For 17 point defects in crystals that contain carbon we have calculated the outward shift of the neighbours, defect formation energy and maximum shift of a host atom with PET-OMAD-S, and the runs were done in UPET. The results are tabulated below.

| crystal | crystal structure | defect | mean outward shift of neighbours (Å) | defect formation energy (eV) | max. shift of a host atom (Å) |
|---|---|---|---|---|---|
| GeC | P6_3mc | C-on-Ge antisite (site 1 of 3), cell of 36 atoms | -0.31 | 3.188 | 0.313 |
| SiC | P6_3mc | C-on-Si antisite (site 1 of 3), cell of 48 atoms | -0.19 | 3.160 | 0.229 |
| Ge3C | P3m1 | C vacancy (site 1 of 2), cell of 31 atoms | -0.06 | 0.235 | 0.314 |
| Si4GeC3 | Cm | Si vacancy (site 1 of 4), cell of 31 atoms | -0.01 | 0.511 | 1.747 |
| V2AlC | P6_3/mmc | Al vacancy, cell of 31 atoms | -0.01 | 2.699 | 0.040 |
| W2MoC3 | P-6m2 | C vacancy (next to 3 Mo and 3 W), cell of 23 atoms | 0.02 | 2.153 | 0.021 |
| Hf3CN2 | P-3m1 | N vacancy, cell of 23 atoms | 0.03 | 3.849 | 0.029 |
| HfTa3C4 | R-3m | Hf-on-Ta antisite (site 1 of 2), cell of 32 atoms | 0.03 | -0.782 | 0.034 |
| TaMoC2 | P-6m2 | Ta-on-Mo antisite, cell of 36 atoms | 0.03 | 0.011 | 0.033 |
| HfTaC2 | R-3m | Ta vacancy, cell of 31 atoms | 0.05 | 6.144 | 0.069 |
| Hf2Ti3CN4 | R-3m | Ti vacancy (site 2 of 2), cell of 39 atoms | 0.08 | 3.847 | 0.082 |
| ZrHfC2 | P4/mmm | C vacancy (next to 2 Hf and 4 Zr), cell of 31 atoms | 0.09 | 1.351 | 0.105 |
| Ti2Ta2NbC5 | C2/m | C vacancy (next to 1 Nb, 2 Ta and 3 Ti), cell of 29 atoms | 0.10 | 0.638 | 0.111 |
| Zr4C3N | Pm-3m | Zr vacancy (next to 4 C and 2 N), cell of 31 atoms | 0.10 | 7.555 | 0.119 |
| TaNbC2 | P-6m2 | Ta vacancy, cell of 35 atoms | 0.15 | 4.876 | 0.316 |
| Si7Ge2SnC6 | Pm | Sn-on-Si antisite (site 7 of 7), cell of 32 atoms | 0.16 | 2.285 | 0.206 |
| ZnAl3C3 | R3m | Zn vacancy, cell of 27 atoms | 0.17 | 2.931 | 0.540 |

For outward shift of the neighbours, the extremes are the Zn vacancy in ZnAl3C3 at 0.17 Å and the C-on-Ge antisite in GeC at -0.31 Å, the former being the largest and the latter the smallest in the set. Defect formation energy and outward shift of the neighbours do not appear to be connected in any clear way across these crystals. For the defect energies, atoms are exchanged with the pure elements, and the defects carry no charge.